The elastic constant C44 and density of crystals of three elements from calculation

Each row of the table is one of 10 crystals of three elements. The columns give the elastic constant C44 and density. All entries were obtained with PBE+D3(BJ) in the unnamed plane-wave code.

| crystal | structure | C44 (GPa) | density (g/cm³) |
|---|---|---|---|
| NaInBr4 | P3m1 | 10 | 4.6 |
| YIO | P4/nmm | 13 | 5.5 |
| Zr2CS2 | I4/mmm | 9 | 4.3 |
| GaAgO2 | P4/mmm | 2 | 6.7 |
| HfSnTe4 | P-3m1 | 9 | 7.4 |
| GaInTe2 | R3m | 13 | 5.6 |
| WPI | P6_3mc | 51 | 9.5 |
| VSnS4 | P-3m1 | 14 | 4.2 |
| Ta2W2O11 | R-3m | 17 | 6.3 |
| LaIO | P4/nmm | 18 | 6.1 |

Sorting the crystals by density does not put them in any clear order of elastic constant C44.